**Change in volume per atom, distance to the site's neighbours and density of states near the Fermi level across point defects in crystals that contain carbon**

The change in volume per atom, distance to the site's neighbours and density of states near the Fermi level below were calculated for 8 point defects in crystals that contain carbon with AM05, using Quantum ESPRESSO.

| crystal | crystal structure | defect | change in volume (%) | mean distance to neighbours (Å) | DOS within 0.4 eV of the Fermi level (states/eV per atom) |
|---|---|---|---|---|---|
| Si4Ge3C | P-43m | 25% Al | 1.4 | 2.0395 | 0.273 |
| TaNbC2 | P-6m2 | 25% O | -0.7 | 2.1604 | 0.502 |
| TaMo2C3 | P-6m2 | 16.7% S | 5.4 | 2.4701 | 0.198 |
| Ti2C | Fd-3m | 25% S | 6.1 | 2.2836 | 0.805 |
| ZrNb3Si2C6 | P3m1 | 16.7% N | -1.6 | 1.7938 | 0.418 |
| Nb6C5 | C2/m | 20% O | -0.5 | 2.2818 | 0.447 |
| Zr6CN5 | P-3m1 | 20% S | 7.4 | 2.6444 | 0.349 |
| GeSn3C2 | P6_3mc | 16.7% Ga | -4.9 | 2.1477 | 0.162 |

In this table, change in volume per atom and density of states near the Fermi level show no clear relation. Ti2C with 25% S has the highest density of states near the Fermi level in the table, 0.805 states/eV per atom, and GeSn3C2 with 16.7% Ga the lowest density of states near the Fermi level, 0.162 states/eV per atom.